The change in volume per atom and distance to the site's neighbours of nickel-doped crystals from calculation

Each of the 8 nickel-doped crystals in the table has been treated with PBEsol in GPAW 26.7.0, and the change in volume per atom and distance to the site's neighbours given there are the results of these calculations.

| crystal | crystal structure | defect | change in volume (%) | mean distance to neighbours (Å) |
|---|---|---|---|---|
| Cu2O | Pn-3m | Ni-doped, cell of 24 atoms | -1.8 | 1.827 |
| CoF2 | P4_2/mnm | Ni-doped, cell of 24 atoms | -0.6 | 2.007 |
| CoSi | P2_13 | Ni-doped, cell of 32 atoms | 0.2 | 2.526 |
| YPtBi | half-Heusler | Ni-doped, cell of 24 atoms | -1.3 | 2.816 |
| Cu2ZnSnSe4 | I-42m | Ni-doped, cell of 32 atoms | -0.5 | 2.308 |
| Co8Si7Ge | R3 | Ni-doped, cell of 32 atoms | 0.2 | 2.537 |
| MgZnAl4S8 | F-43m | Ni-doped, cell of 28 atoms | -1.3 | 2.338 |
| Ga5Pd | I4/mcm | Ni-doped, cell of 24 atoms | -1.8 | 2.572 |

Ordering the crystals by change in volume per atom does not bring any clear order into their values of distance to the site's neighbours. The largest distance to the site's neighbours in the table, 2.816 Å, belongs to Ni-doped YPtBi, whereas Ni-doped Cu2O has the smallest, 1.827 Å.